## Onset of strong absorption, refractive index at 193 nm and extinction coefficient at 193 nm of crystals that contain germanium

The table below lists 13 crystals that contain germanium with their onset of strong absorption, refractive index at 193 nm and extinction coefficient at 193 nm, all calculated with PBEsol in GPAW 26.7.0.

| crystal | structure | onset of absorption above 10 per μm (eV) | refractive index at 193 nm | extinction coefficient at 193 nm |
|---|---|---|---|---|
| HfGeO3 | cubic perovskite | 2.50 | 1.290 | 1.5 |
| GeSnO4 | I-4 | 3.52 | 1.744 | 0.3 |
| GeSnO3 | cubic perovskite | 2.95 | 0.841 | 1.3 |
| ZnCu2GeS4 | I-4 | 1.48 | 2.438 | 2.2 |
| BeGeP2 | I-42d | 2.52 | 1.423 | 3.0 |
| Sc2Ge2O7 | C2/m | 4.61 | 2.380 | 1.0 |
| MgGeP2 | I-42d | 2.12 | 1.480 | 2.5 |
| TiGeO4 | I-4 | 4.54 | 1.767 | 1.2 |
| ZnCu2GeS4 | I-42m | 1.45 | 2.379 | 2.0 |
| Cu2HgGeTeS3 | Cm | 1.22 | 1.913 | 1.9 |
| ZrGeO3 | cubic perovskite | 2.53 | 1.463 | 1.5 |
| MgBeGe2P4 | I-4 | 2.09 | 1.468 | 2.6 |
| ZnGeO3 | R3c | 3.53 | 2.289 | 0.7 |

In this table, the refractive index at 193 nm and the extinction coefficient at 193 nm show no clear relation to each other.

We should keep in mind that these results do not show whether each crystal can be made. Some are known only from calculations.